Point defects in crystals that contain magnesium compared by gap between filled and empty levels and maximum atomic spin moment

The table lists gap between filled and empty levels and maximum atomic spin moment for 6 point defects in crystals that contain magnesium, all calculated at the LDA+U level with SIESTA 5.4.2. Before these calculations, all structures had been relaxed using r2SCAN.

```
crystal  crystal structure                        defect  gap between filled and empty levels (eV)  max. spin moment of an atom (μB)
MgCrF6                 R-3    Fe-doped, cell of 32 atoms                                     0.000                              3.72
MgCuO3                 R-3  Mg vacancy, cell of 39 atoms                                     0.000                              0.76
MgMnO2                C2/m    Cr-doped, cell of 32 atoms                                     0.779                              4.60
MgWO4                 P2/c    Cu-doped, cell of 24 atoms                                     1.225                              0.70
Mg3ZnO4               C2/m    Au-doped, cell of 32 atoms                                     0.230                              0.46
MgO              rock salt    Ni-doped, cell of 54 atoms                                     3.469                              1.64
```

Plotted against each other, gap between filled and empty levels and maximum atomic spin moment show no clear pattern for these crystals.